This table covers work function and density of states near the Fermi level for 14 films that contain aluminium. The numbers come from calculations. They were run in VASP 6.6.1 with r2SCAN. The crystal structures were relaxed beforehand with PBE.

```json
[
  {"crystal": "Y3Al2(100)", "crystal structure": "P4_2/mnm", "film": "12.4 Å", "work function (eV)": 3.269, "DOS within 0.2 eV of the Fermi level (states/eV per atom)": 1.012},
  {"crystal": "Al3CoNiAg(11-20)", "crystal structure": "P3m1", "film": "6.3 Å", "work function (eV)": 4.777, "DOS within 0.2 eV of the Fermi level (states/eV per atom)": 0.638},
  {"crystal": "AlCo(110)", "crystal structure": "CsCl type", "film": "8.1 Å", "work function (eV)": 4.916, "DOS within 0.2 eV of the Fermi level (states/eV per atom)": 0.632},
  {"crystal": "Zr2AlN(10-10)", "crystal structure": "P6_3/mmc", "film": "11.3 Å", "work function (eV)": 3.901, "DOS within 0.2 eV of the Fermi level (states/eV per atom)": 0.615},
  {"crystal": "TiTaAl4(010)", "crystal structure": "Amm2", "film": "3.9 Å", "work function (eV)": 4.178, "DOS within 0.2 eV of the Fermi level (states/eV per atom)": 0.536},
  {"crystal": "Al5Ni(100)", "crystal structure": "C2/m", "film": "6.7 Å", "work function (eV)": 4.159, "DOS within 0.2 eV of the Fermi level (states/eV per atom)": 0.459},
  {"crystal": "AlNiCu(010)", "crystal structure": "Imm2", "film": "5.0 Å", "work function (eV)": 4.426, "DOS within 0.2 eV of the Fermi level (states/eV per atom)": 0.454},
  {"crystal": "Al4CuPt(110)", "crystal structure": "Cmme", "film": "6.7 Å", "work function (eV)": 4.498, "DOS within 0.2 eV of the Fermi level (states/eV per atom)": 0.440},
  {"crystal": "Al3Ag2(001)", "crystal structure": "C2/m", "film": "5.0 Å", "work function (eV)": 4.365, "DOS within 0.2 eV of the Fermi level (states/eV per atom)": 0.420},
  {"crystal": "Li5Al4(11-20)", "crystal structure": "P-3m1", "film": "6.7 Å", "work function (eV)": 4.070, "DOS within 0.2 eV of the Fermi level (states/eV per atom)": 0.402},
  {"crystal": "Al2Cu(100)", "crystal structure": "C2/m", "film": "13.4 Å", "work function (eV)": 4.297, "DOS within 0.2 eV of the Fermi level (states/eV per atom)": 0.328},
  {"crystal": "AlCu(001)", "crystal structure": "Pmmn", "film": "5.2 Å", "work function (eV)": 3.822, "DOS within 0.2 eV of the Fermi level (states/eV per atom)": 0.311},
  {"crystal": "Al2PtRh(110)", "crystal structure": "P4/mmm", "film": "6.6 Å", "work function (eV)": 4.918, "DOS within 0.2 eV of the Fermi level (states/eV per atom)": 0.310},
  {"crystal": "NaAlGe(100)", "crystal structure": "P4/nmm", "film": "10.5 Å", "work function (eV)": 3.551, "DOS within 0.2 eV of the Fermi level (states/eV per atom)": 0.159}
]
```

Among these crystals, Y3Al2(100) has the highest density of states near the Fermi level. NaAlGe(100) has the lowest one. In this set, the density of states near the Fermi level does not follow the work function in any clear way.